The following data cover 9 crystals that contain chlorine. For each crystal they give the volume per atom, refractive index and density, calculated with PBE+D3(BJ) in VASP.

| crystal | volume per atom (Å³) | long-wavelength refractive index | density (g/cm³) |
|---|---|---|---|
| HgH4C4N2Cl2 (C2/m) | 13.18 | 1.9 | 3.41 |
| ZrNCl (Pmmn) | 19.55 | 2.3 | 3.98 |
| AlCl3 (C2/m) | 22.30 | 1.8 | 2.48 |
| AuCl (I4_1/amd) | 24.72 | 2.4 | 7.81 |
| InAgCl4 (C2/m) | 25.09 | 1.9 | 4.02 |
| MgCl2 (P-4m2) | 26.16 | 1.6 | 2.01 |
| TiPbCl6 (R3) | 27.38 | 2.1 | 3.55 |
| KNbCl6 (I-4m2) | 29.51 | 1.8 | 2.42 |
| YTeCl (P6_3mc) | 30.27 | 2.6 | 4.61 |

Of the crystals listed, YTeCl has the highest refractive index, at 2.6. The lowest refractive index belongs to MgCl2, at 1.6. Crystals with a higher density tend to have a higher refractive index. The trend does not hold for InAgCl4 relative to TiPbCl6. The density is higher for InAgCl4 (4.02 g/cm³) than for TiPbCl6 (3.55 g/cm³). The refractive index of InAgCl4 (1.9) is nonetheless lower than that of TiPbCl6 (2.1).